### Maximum gap near the Fermi level and defect formation energy in a set of fluorine vacancies in crystals that contain fluorine

The table below lists the maximum gap near the Fermi level and defect formation energy of 13 fluorine vacancies in crystals that contain fluorine, all calculated with PBEsol in VASP.

```
crystal  crystal structure                                                                defect  max. gap near the Fermi level (eV)  defect formation energy (eV)
LiF                 I4/mmm  F vacancy, −1.6% biaxial strain in the (001) plane, cell of 31 atoms                                 5.9                          7.07
CaF2                I4/mmm  F vacancy, +1.5% biaxial strain in the (001) plane, cell of 23 atoms                                 5.3                          0.67
PaNa3F8             I4/mmm                                           F vacancy, cell of 23 atoms                                 5.0                          4.71
KF               rock salt                                           F vacancy, cell of 31 atoms                                 5.0                          6.25
K2SiF6               Fm-3m                                           F vacancy, cell of 35 atoms                                 4.8                          6.26
Na4LiF5               R-3m                             F vacancy (site 2 of 3), cell of 29 atoms                                 4.7                          6.54
CsKF2               P4/mmm                    F vacancy (next to 4 Cs and 2 K), cell of 31 atoms                                 4.4                          5.98
BaClF               P4/nmm                                           F vacancy, cell of 23 atoms                                 4.2                          6.34
K2GeF6               P-3m1                                           F vacancy, cell of 26 atoms                                 3.4                          4.93
BaIF                P4/nmm                                           F vacancy, cell of 23 atoms                                 2.7                          6.11
CsBrF4                Immm                             F vacancy (site 1 of 3), cell of 23 atoms                                 1.8                          2.60
Mg3FeF8               Cmmm                             F vacancy (site 2 of 3), cell of 23 atoms                                 1.5                          6.50
Mg3NiF8               P2/m                             F vacancy (site 3 of 4), cell of 23 atoms                                 0.7                          4.45
```

Knowing the defect formation energy of a crystal in this table tells us little about its maximum gap near the Fermi level. Compare the F vacancy in Na4LiF5 with the F vacancy in Mg3FeF8. The defect formation energy is almost equal (6.54 eV against 6.50 eV), while the maximum gap near the Fermi level is 4.7 eV for the one and 1.5 eV for the other. The maximum gap near the Fermi level spans from 0.7 eV for the F vacancy in Mg3NiF8 up to 5.9 eV for the F vacancy in LiF.

The defects carry no charge, and the energies assume that atoms are exchanged with the pure elements.